Table of net spin moment per atom and mean nearest-neighbour distance for films with (110) faces

The workflow computed net spin moment per atom and mean nearest-neighbour distance for 7 films with (110) faces. It used PBEsol as the method and VASP 6.6.1 as the program. The results are collected in the following table.

| crystal | crystal structure | film | net moment per atom (μB) | mean nearest-neighbour distance (Å) |
|---|---|---|---|---|
| Co5W4Si6(110) | – | 9 Å, W at the surface | 0.070 | 2.30 |
| CoSi(110) | CsCl type | 9.7 Å | 0.175 | 2.32 |
| EuS(110) | rock salt | 12.1 Å | 3.478 | 2.81 |
| MnCo2Sb(110) | Heusler | 4.2 Å | 1.223 | 2.43 |
| Nb2CrFe(110) | P4/mmm | 6.5 Å | 0.439 | 2.56 |
| FeRh(110) | – | 10 Å, Fe at the surface | 2.095 | 2.53 |
| CoNiSi2(110) | Pmm2 | 4.3 Å | 0.000 | 2.29 |

The mean nearest-neighbour distance and the net spin moment per atom mostly rise together. Where the mean nearest-neighbour distance is larger, the net spin moment per atom is usually larger too. The tendency does not hold for every pair. For Nb2CrFe(110), the mean nearest-neighbour distance is larger than for MnCo2Sb(110) (2.56 Å and 2.43 Å), but the net spin moment per atom is smaller (0.439 μB and 1.223 μB).

The net spin moment per atom is largest for EuS(110) (3.478 μB) and smallest for CoNiSi2(110) (0.000 μB). Of the crystals in the table, 3 contain silicon. Their mean net spin moment per atom is 0.082 μB. For the rest the mean is 1.809 μB.